Computed minimum optical phonon frequency, minimum direct gap and volume per atom for crystals of space group Pnnm

The table lists the minimum optical phonon frequency, minimum direct gap and volume per atom of 12 crystals of space group Pnnm, calculated with r2SCAN in VASP.

```
crystal  min. optical phonon at Γ (cm⁻¹)  minimum direct gap (eV)  volume per atom (Å³)
CaBr2                              34.67                     5.19                  33.1
SrCl2                              45.46                     6.09                  32.8
CaCl2                              47.42                     6.06                  28.1
MgCl2                              59.38                     5.77                  21.5
RuSb2                              93.45                     0.61                  21.5
OsSb2                              98.77                     0.95                  21.7
FeTe2                             116.40                     0.87                  21.1
RuAs2                             133.99                     0.93                  16.9
OsAs2                             137.05                     1.10                  17.1
OsP2                              157.88                     1.19                  14.8
RuP2                              197.95                     1.12                  14.6
FeP2                              222.45                     0.89                  12.6
```

CaBr2 had the largest volume per atom, at 33.1 Å³, and FeP2 the smallest, at 12.6 Å³. Crystals with a higher minimum optical phonon frequency mostly had a smaller volume per atom. OsSb2 (minimum optical phonon frequency 98.77 cm⁻¹, volume per atom 21.7 Å³) and MgCl2 (minimum optical phonon frequency 59.38 cm⁻¹, volume per atom 21.5 Å³) did not fit: the crystal with the higher minimum optical phonon frequency had the larger volume per atom.